# Densities of states near the Fermi level computed for crystals that contain lead

For 9 crystals that contain lead, densities of states near the Fermi level were calculated with LDA using GPAW 26.7.0 and are tabulated below. The crystal structures had been relaxed with rVV10 before these calculations. Unlike the other columns, the mean atomic mass is taken from the formula.

```
crystal,structure,DOS within 0.2 eV of the Fermi level (states/eV per atom),mean atomic mass (u)
Si3Sn2Pb2C3,P3m1,0.37,77.2
GePb4C3,P3m1,0.32,117.2
Si2Ge2PbC,P3m1,0.26,70.1
Si3SnPbC3,P3m1,0.22,55.8
Si4Ge2PbC3,P3m1,0.18,50.1
Si3Ge2PbC2,P3m1,0.18,57.6
GePbSe2,P-6m2,0.13,109.4
TiSnPb2S6,Pmm2,0.13,77.3
TiSnPb2S6,Pm,0.11,77.3
```

These entries show no clear dependence of the mean atomic mass on the density of states near the Fermi level. For the 6 crystals that contain carbon, the density of states near the Fermi level averages 0.26 states/eV per atom. The remaining crystals average 0.12 states/eV per atom. The density of states near the Fermi level is highest for Si3Sn2Pb2C3 (0.37 states/eV per atom) and lowest for TiSnPb2S6 (Pm) (0.11 states/eV per atom).